### Calculated maximum zone-centre phonon frequency without LO shift and longitudinal speed of sound of crystals that contain arsenic

For each of 15 crystals that contain arsenic, the maximum zone-centre phonon frequency without LO shift and longitudinal speed of sound were calculated with GFN1-xTB using tblite 0.8.0 and are given in the table below.

| crystal | structure | max. phonon at Γ, no LO shift (cm⁻¹) | longitudinal speed of sound (km/s) |
|---|---|---|---|
| GaAs | Pa-3 | 229 | 4.212 |
| Al4Ga2As5P | P3m1 | 417 | 5.094 |
| Al4AsP3 | P-43m | 380 | 6.627 |
| In6AsP5 | P3m1 | 352 | 4.503 |
| AlGa4As5 | I-4m2 | 337 | 4.360 |
| Al5As2P3 | C2 | 406 | 6.282 |
| In7As2P5 | C2 | 348 | 4.319 |
| In8As5P3 | Amm2 | 338 | 3.943 |
| Ga4SbAsP2 | Amm2 | 299 | 4.759 |
| B4AsN3 | P-43m | 1086 | 11.512 |
| In3As2P | I-4m2 | 331 | 3.887 |
| Al6As5P | Pm | 406 | 5.435 |
| Al2GaAs2P | Cm | 394 | 5.335 |
| AlGa3TlAs5 | R3m | 323 | 3.874 |
| AlGa5As5P | P3m1 | 332 | 4.265 |

Crystals with a higher maximum zone-centre phonon frequency without LO shift mostly have a higher longitudinal speed of sound as well. The tendency does not hold for In8As5P3 and Ga4SbAsP2. Although In8As5P3 has the higher maximum zone-centre phonon frequency without LO shift, 338 cm⁻¹ against 299 cm⁻¹, its longitudinal speed of sound of 3.943 km/s is lower than the 4.759 km/s of Ga4SbAsP2.